# Computed values for crystals that contain tin: maximum zone-centre phonon frequencies without LO shift

This table gives calculated values of the maximum zone-centre phonon frequencies without LO shift for 18 crystals that contain tin. The calculations were carried out with r2SCAN in the unnamed code. The column for mean atomic mass comes from the chemical formula alone and not from the calculations.

```
crystal,structure,mean atomic mass (u),"max. phonon at Γ, no LO shift (cm⁻¹)"
La2Sn,P6_3/mmc,132,129.41
Sn3Te2Se,P-3m1,115,141.02
Ag5Sn,C2,110,156.64
Co2Sn3Pb,Fmm2,114,205.76
GeSn3,P-4m2,107,213.85
NiPdSn,I4/mmm,95,219.87
MgAuSn,P6_3mc,113,219.90
CdCu2SnSe4,I-42m,84,228.41
PdSnCl6,R-3,55,265.65
MgCu2SnSe4,I-42m,73,295.85
SiGe4Sn3,P3m1,84,369.45
CoSnO3,R-3,45,619.65
CaSnO3,R-3,41,623.53
BaSn2PbO6,Amm2,68,701.53
Zr2TiSnO8,I-42m,40,731.12
GeSn5N8,I-4,56,765.92
Ge3SnO8,Immm,39,855.23
Hf2SiSnO8,I-4m2,53,953.01
```

The maximum zone-centre phonon frequency without LO shift ranges from 129.41 cm⁻¹ for La2Sn to 953.01 cm⁻¹ for Hf2SiSnO8. A higher maximum zone-centre phonon frequency without LO shift usually goes together with a lower mean atomic mass in this table. The comparison of GeSn5N8 with CoSnO3 runs against this pattern. Although GeSn5N8 has a higher maximum zone-centre phonon frequency without LO shift (765.92 cm⁻¹ versus 619.65 cm⁻¹), its mean atomic mass of 56 u is higher than that of CoSnO3 (45 u).